Results for crystals of space group P3m1: formation energy and volume per atom

The following table holds results for 10 crystals of space group P3m1, namely their formation energy and volume per atom. These were computed with LDA in SIESTA 5.4.2. Unlike the other columns, the mean atomic mass needs no calculation, since it is fixed by the formula alone.

| crystal | formation energy (eV/atom) | volume per atom (Å³) | mean atomic mass (u) |
|---|---|---|---|
| Nb3Ge2SnC2 | 0.4625 | 17.232 | 70.84 |
| MgHg2AsP | -0.1093 | 20.653 | 106.28 |
| Ge2BiSbTe5 | -0.1476 | 29.100 | 123.78 |
| Zn3Hg3Te5Se | -0.1527 | 30.232 | 126.24 |
| AlGa3SbAs3 | -0.2518 | 24.003 | 72.83 |
| Hg6SeS5 | -0.3132 | 25.298 | 120.23 |
| Zn2Cd4Te3Se3 | -0.3282 | 27.802 | 100.01 |
| Cd2HgSe3 | -0.3812 | 27.146 | 110.39 |
| Sn3TeSeS | -0.4785 | 26.705 | 99.13 |
| GaAlN2 | -1.4346 | 10.707 | 31.18 |

The volume per atom mostly follows the mean atomic mass, so that a higher mean atomic mass tends to come with a larger volume per atom. This does not hold for Hg6SeS5 and Zn2Cd4Te3Se3. Although Hg6SeS5 has the higher mean atomic mass of the two (120.23 u against 100.01 u), its volume per atom is smaller, at 25.298 Å³ against 27.802 Å³. The largest volume per atom in the table belongs to Zn3Hg3Te5Se (30.232 Å³), and the smallest to GaAlN2 (10.707 Å³). Taken together, the 4 crystals in the table that contain tellurium have a mean volume per atom of 28.460 Å³. For the other crystals, the mean is 20.840 Å³.